Runs with LDA in CP2K give the net spin moments per atom of 10 crystals that contain iron shown below. Structure relaxation precedes these calculations and uses PBEsol. The calculations do not produce the mean atomic mass. The formula determines it.

```
crystal     structure  net moment per atom (μB)  mean atomic mass (u)
ScFe2        P6_3/mmc                       0.9                    52
MnFeBiSbO6         R3                       0.7                    54
Fe5Si3       P6_3/mcm                       1.0                    45
Fe3Co3Ni2        P2/c                       1.7                    58
ZnFe2Co4Si     P4/mmm                       1.3                    55
AlFeBi2O6         R-3                       0.5                    60
GaFeO3            R-3                       0.0                    35
BiFeO3            R3c                       0.0                    63
Sc2FeBiO6          R3                       0.5                    45
MnFe2            C2/m                       0.0                    56
```

The table shows no consistent connection between mean atomic mass and net spin moment per atom. The 5 crystals that contain oxygen have a mean net spin moment per atom of 0.3 μB, the rest 1.0 μB.

Some of these crystals exist only on paper. Whether each can be made lies outside what these calculations show.